# Density and volume per atom for crystals of three elements

I calculated the density and volume per atom of 12 crystals of three elements with MACE-MPA-0, using MACE, and put the results in the table below. I didn't compute the mean atomic mass. It is simply worked out from the formula.

```
crystal,structure,density (g/cm³),volume per atom (Å³),mean atomic mass (u)
CoCuRu2,Pmmm,10.677,12.622,81.2
ZrRu2N3,Immm,8.798,10.550,55.9
Cr2WP3,P-6m2,8.202,12.847,63.5
GdAl7Au3,R-3c,7.745,18.264,85.2
ZrTi3N4,R-3m,5.904,10.226,36.4
CuSn3O4,P4/mmm,5.468,18.360,60.5
Cu2GeSe3,Cc,5.440,22.215,72.8
LiZn2O3,C2/c,5.352,9.603,30.9
WMoO6,Cmm2,5.338,14.612,47.0
Ge2Sb2Se5,Cm,5.225,27.672,87.1
NdAl4Co,Pmma,4.858,17.724,51.9
Si6GeC7,R3m,3.570,10.805,23.2
```

- The mean atomic mass and the volume per atom follow each other fairly well: a higher mean atomic mass mostly means a larger volume per atom, with some exceptions.
- I'd point to CoCuRu2 and CuSn3O4 as one exception. The mean atomic mass is 81.2 u for CoCuRu2 and 60.5 u for CuSn3O4, while the volume per atom is 12.622 Å³ for CoCuRu2 and 18.360 Å³ for CuSn3O4, so the volume per atom of CoCuRu2 is smaller despite its higher mean atomic mass.
- Averaged over the 3 crystals that contain germanium, the volume per atom is 20.231 Å³. For the rest it is 13.868 Å³.